Calculated Poisson's ratio, elastic constant C12 and elastic constant C13 of crystals of space group P3m1

The table lists Poisson's ratio, elastic constant C12 and elastic constant C13 for 11 crystals of space group P3m1. All values were calculated with PBEsol in VASP.

| crystal | Poisson's ratio | C12 (GPa) | C13 (GPa) |
|---|---|---|---|
| Ca2BiI | 0.408 | 16.4 | 18.0 |
| SrAlSnH | 0.196 | 32.9 | 20.1 |
| AlGaIn2Sb4 | 0.287 | 33.6 | 24.3 |
| AlGaIn2As4 | 0.286 | 44.1 | 31.9 |
| Mg2ZnCdSe4 | 0.357 | 42.8 | 36.5 |
| Cd3Hg3Se5S | 0.375 | 45.8 | 38.4 |
| AlGaIn2P4 | 0.283 | 51.3 | 39.1 |
| AlB3P4 | 0.215 | 53.6 | 56.6 |
| CuInS2 | 0.405 | 74.7 | 63.0 |
| Mg4TiSiO8 | 0.289 | 75.9 | 69.0 |
| Hf2WCN2 | 0.242 | 177.6 | 111.4 |

For Ca2BiI the Poisson's ratio is 0.408, the highest value here. For SrAlSnH it is 0.196, the lowest value. No clear link between the elastic constant C12 and the Poisson's ratio is seen here. CuInS2 and Mg4TiSiO8 are close in elastic constant C12 (74.7 GPa, 75.9 GPa) but not in Poisson's ratio (0.405, 0.289). Consider AlGaIn2P4 0.283, AlGaIn2As4 0.286, AlGaIn2Sb4 0.287. Only one element differs, moving down a group, and the Poisson's ratio rises throughout. Averaged over the 5 crystals that contain aluminium, the Poisson's ratio is 0.253. Over the remaining crystals it is 0.346.